Crystals of space group I-4m2 and their computed elastic constant C12 and mean nearest-neighbour distance

Here we have 13 crystals of space group I-4m2. Their elastic constant C12 and mean nearest-neighbour distance were computed with PET-OMAD-S, using UPET 0.3.1.

| crystal | C12 (GPa) | mean nearest-neighbour distance (Å) |
|---|---|---|
| Mg5TeSe4 | 29 | 2.60 |
| Ga3Sb2As | 21 | 2.56 |
| MgCd4SeS4 | 38 | 2.51 |
| Ge3Sn5C2 | 41 | 2.43 |
| Ga2InAsP2 | 28 | 2.42 |
| AlGa2As2P | 28 | 2.41 |
| NbNiRuSi2 | 193 | 2.40 |
| Al2InP2N | 63 | 2.20 |
| ZrZnAgC2 | 106 | 2.09 |
| Ga5SbN4 | 41 | 2.06 |
| YAl2In2N5 | 69 | 2.03 |
| Sc2AlGa2N5 | 69 | 1.98 |
| TiSiC | 114 | 1.93 |

- There is a clear tendency in the table for a higher elastic constant C12 to come with a smaller mean nearest-neighbour distance.
- Look at NbNiRuSi2 and YAl2In2N5 to see that the rule is not strict: NbNiRuSi2 has a higher elastic constant C12 (193 GPa against 69 GPa), but a larger mean nearest-neighbour distance (2.40 Å against 2.03 Å).
- Looking at the elastic constant C12, NbNiRuSi2 sits at the top with 193 GPa, while Ga3Sb2As is at the bottom with 21 GPa.

Keep in mind that some of these crystals exist only on paper, and calculations like these cannot show whether all of them can be made.